# Computed values: defect formation energy and maximum shift of a host atom of hydrogen interstitials

Each row is one of 11 hydrogen interstitials. The defect formation energy and maximum shift of a host atom come from calculations with PBEsol. The program was VASP.

| crystal | crystal structure | defect | defect formation energy (eV) | max. shift of a host atom (Å) |
|---|---|---|---|---|
| Ni | fcc | H interstitial, cell of 28 atoms | -0.09 | 0.0 |
| W2B | I4/mcm | H interstitial, cell of 25 atoms | 0.65 | 0.0 |
| AlTc2 | I4/mmm | H interstitial, cell of 28 atoms | 0.50 | 0.1 |
| Yb | fcc | H interstitial, cell of 28 atoms | -0.77 | 0.1 |
| KHgAs | P6_3/mmc | H interstitial, cell of 25 atoms | 0.71 | 0.1 |
| AlGaO3 | R32 | H interstitial, cell of 41 atoms | 3.21 | 0.2 |
| GaAl3N4 | Pm-3m | H interstitial, cell of 33 atoms | 3.96 | 0.2 |
| GeNi2O4 | spinel | H interstitial, cell of 29 atoms | 0.99 | 0.3 |
| B3SbAsP | P3m1 | H interstitial, cell of 25 atoms | 1.80 | 0.4 |
| Ga4Sb3P | Amm2 | H interstitial, cell of 33 atoms | 1.04 | 0.6 |
| SnC | P6_3mc | H interstitial, cell of 33 atoms | 1.82 | 0.7 |

Compare the defect formation energy with the maximum shift of a host atom. In most cases the crystal whose defect formation energy is higher also has the larger maximum shift of a host atom. The H interstitial in GaAl3N4 is an exception. Its defect formation energy is higher than that of the H interstitial in Ga4Sb3P (3.96 eV against 1.04 eV). Yet its maximum shift of a host atom is smaller: 0.2 Å against 0.6 Å.

These are neutral defects. The pure elements serve as the source and sink of atoms for their energies.